### Calculated values of minimum direct gap, mean nearest-neighbour distance, ionisation energy and surface energy for films with (11-20) faces

I ran PBE+D3(BJ) calculations in SIESTA 5.4.2 for 6 films with (11-20) faces, and the table gives the minimum direct gap, mean nearest-neighbour distance, ionisation energy and surface energy that came out of them.

```
crystal	crystal structure	film	minimum direct gap (eV)	mean nearest-neighbour distance (Å)	ionisation energy (eV)	surface energy (J/m²)
KCaCO3F(11-20)	P-6m2	5.1 Å	4.414	1.7925	5.464	0.670
ZnHgSeS(11-20)	P3m1	8.3 Å	1.624	2.4183	5.955	0.432
CdHgS2(11-20)	P3m1	8.4 Å	1.594	2.5204	6.016	0.450
Ag2BrCl(11-20)	R-3m	7.9 Å	1.290	2.7027	5.792	0.517
AlGaSbAs(11-20)	P3m1	8.4 Å	1.251	2.5213	4.924	0.651
Al2PN(11-20)	R3m	5.2 Å	0.811	1.9853	5.089	1.171
```

Of all the crystals here, CdHgS2(11-20) has the highest ionisation energy (6.016 eV), while AlGaSbAs(11-20) has the lowest (4.924 eV). A higher surface energy usually goes with a lower ionisation energy here. The tendency does not hold for KCaCO3F(11-20) and AlGaSbAs(11-20). The surface energy of KCaCO3F(11-20) is 0.670 J/m² and that of AlGaSbAs(11-20) is 0.651 J/m², but the ionisation energy of KCaCO3F(11-20), 5.464 eV, is higher than the 4.924 eV of AlGaSbAs(11-20).